## Band gap and electron affinity of films that contain arsenic

Calculated values of the band gap and electron affinity are reported for 16 films that contain arsenic. GPAW 26.7.0 was used throughout, with HSE06@PBE as the method. All calculations were performed on geometries previously relaxed with r2SCAN.

```json
[
  {"crystal": "Al2Ga2AsP3(010)", "crystal structure": "Cm", "film": "5.9 Å", "band gap (eV)": 1.16, "electron affinity (eV)": 4.761},
  {"crystal": "BAs(110)", "crystal structure": "zinc blende", "film": "6.8 Å", "band gap (eV)": 1.26, "electron affinity (eV)": 4.391},
  {"crystal": "AlAs(110)", "crystal structure": "zinc blende", "film": "16.1 Å", "band gap (eV)": 1.70, "electron affinity (eV)": 4.034},
  {"crystal": "AlGa4As5(11-20)", "crystal structure": "R3m", "film": "8.1 Å", "band gap (eV)": 1.65, "electron affinity (eV)": 3.742},
  {"crystal": "In4AsP3(010)", "crystal structure": "Cm", "film": "8.4 Å", "band gap (eV)": 1.96, "electron affinity (eV)": 3.703},
  {"crystal": "AlGaInAs3(10-10)", "crystal structure": "P6_3mc", "film": "7.1 Å", "band gap (eV)": 1.65, "electron affinity (eV)": 3.618},
  {"crystal": "Ga3AlAs4(11-20)", "crystal structure": "P3m1", "film": "8.0 Å", "band gap (eV)": 2.09, "electron affinity (eV)": 3.539},
  {"crystal": "MgBe2As2(11-20)", "crystal structure": "P-3m1", "film": "11.3 Å", "band gap (eV)": 1.38, "electron affinity (eV)": 3.486},
  {"crystal": "Ga5As4P(100)", "crystal structure": "Imm2", "film": "4.0 Å", "band gap (eV)": 2.34, "electron affinity (eV)": 3.381},
  {"crystal": "AlGa2As2P(010)", "crystal structure": "Imm2", "film": "4.0 Å", "band gap (eV)": 2.48, "electron affinity (eV)": 3.347},
  {"crystal": "Ga2InAs2P(100)", "crystal structure": "Imm2", "film": "4.1 Å", "band gap (eV)": 2.38, "electron affinity (eV)": 3.334},
  {"crystal": "Tl3AsSe3(11-20)", "crystal structure": "R3m", "film": "9.8 Å", "band gap (eV)": 1.79, "electron affinity (eV)": 3.259},
  {"crystal": "CsAsF6(11-20)", "crystal structure": "R-3", "film": "11.1 Å", "band gap (eV)": 8.18, "electron affinity (eV)": 2.858},
  {"crystal": "LiMgAs(110)", "crystal structure": "half-Heusler", "film": "8.8 Å", "band gap (eV)": 2.16, "electron affinity (eV)": 2.777},
  {"crystal": "Al2AsP(110)", "crystal structure": "Pmn2_1", "film": "3.4 Å", "band gap (eV)": 3.47, "electron affinity (eV)": 2.753},
  {"crystal": "CaBe2As2(11-20)", "crystal structure": "P-3m1", "film": "7.7 Å", "band gap (eV)": 2.10, "electron affinity (eV)": 2.312}
]
```

A larger band gap is generally accompanied by a smaller electron affinity, although the trend is not strict. Contrary to this tendency, AlGa2As2P(010) has a larger band gap than CaBe2As2(11-20) (2.48 eV against 2.10 eV), while its electron affinity is larger (3.347 eV against 2.312 eV). For Ga3AlAs4(11-20) and CaBe2As2(11-20), the band gap is practically identical, at 2.09 eV and 2.10 eV, whereas the electron affinity differs markedly, at 3.539 eV and 2.312 eV.